The maximum atomic spin moment and band gap on the k-point mesh of crystals that contain oxygen

We calculate the maximum atomic spin moment and band gap on the k-point mesh of 12 crystals that contain oxygen with r2SCAN, using VASP 6.6.1, and collect the values in the table below. For the structures, we rely on a prior relaxation with PBE+U. Zero stands for any gap under 0.1 eV.

| crystal | max. spin moment of an atom (μB) | gap on the k-point mesh (eV) |
|---|---|---|
| RbK2VO4 (P-1) | 0.0 | 4.0 |
| Ca3GaFeO6 (R-3c) | 4.0 | 1.9 |
| Ta2Co3O8 (P-1) | 2.7 | 1.5 |
| Al2Co2O5 (P6_3/mmc) | 2.6 | 1.2 |
| Mn4GeO7 (P6_3) | 4.5 | 1.1 |
| MnZn3Fe8O16 (P-4m2) | 4.3 | 0.7 |
| V2Ge4Pb3O14 (P321) | 1.8 | 0.2 |
| Na4CrPdO5 (Cmcm) | 2.0 | 0.2 |
| La4MnFe3O12 (P-1) | 4.0 | 0.1 |
| SrHfNi2O6 (R-3c) | 1.0 | 0.0 |
| Ca4V3RuO12 (I4/mmm) | 0.7 | 0.0 |
| Cr8Ag5O16 (P-1) | 2.8 | 0.0 |

The maximum atomic spin moment is largest for Mn4GeO7, at 4.5 μB, and smallest for RbK2VO4, at 0.0 μB. The table shows no clear relation between the maximum atomic spin moment and the band gap on the k-point mesh. For the crystals that contain manganese, 3 in number, the mean maximum atomic spin moment is 4.3 μB, while the remaining crystals average 2.0 μB.